Values of surface energy and mean nearest-neighbour distance were calculated for 18 films that contain nickel using SevenNet-0 in SevenNet and are tabulated here.

| crystal | crystal structure | film | surface energy (J/m²) | mean nearest-neighbour distance (Å) |
|---|---|---|---|---|
| FeNiPt(11-20) | P3m1 | 6.6 Å | 1.58 | 2.39 |
| CoNiSi4(11-20) | R-3m | 3.8 Å | 1.07 | 2.28 |
| TaAlNiRu(110) | P4mm | 8.6 Å | 1.59 | 2.53 |
| ZrAlNi(10-10) | P-62m | 17.9 Å | 1.71 | 2.57 |
| HfNi(001) | Cmcm | 10.2 Å | 1.80 | 2.57 |
| NiCu(10-10) | R-3m | 3.6 Å | 1.82 | 2.40 |
| FeCoNi(110) | I4mm | 8.7 Å | 1.85 | 2.43 |
| Al6NiCuPt2(11-20) | P3m1 | 8.3 Å | 1.01 | 2.47 |
| CeNi2Ge2(100) | I4/mmm | 4.1 Å | 0.91 | 2.42 |
| NaNiO2(100) | C2/m | 5.0 Å | 1.21 | 1.94 |
| NiPdSi2(110) | P2_1/m | 8.6 Å | 1.12 | 2.29 |
| HfNi2Sb(10-10) | P6_3/mmc | 11.0 Å | 1.64 | 2.49 |
| In3Ni2(10-10) | P-3m1 | 11.3 Å | 0.91 | 2.61 |
| Fe5Ni(010) | Cmmm | 7.8 Å | 1.44 | 2.44 |
| Fe4Ni(010) | Fmmm | 6.0 Å | 1.40 | 2.42 |
| Al2GaNi2(11-20) | P3m1 | 8.0 Å | 1.09 | 2.42 |
| Ni2Si(010) | Pnma | 7.4 Å | 1.67 | 2.30 |
| Ni3Sn(10-10) | P6_3/mmc | 9.1 Å | 1.08 | 2.49 |

Sorting by surface energy does not produce any recognizable order in the mean nearest-neighbour distance. Of the crystals in the table, In3Ni2(10-10) has the largest mean nearest-neighbour distance, at 2.61 Å, and NaNiO2(100) has the smallest mean nearest-neighbour distance, at 1.94 Å.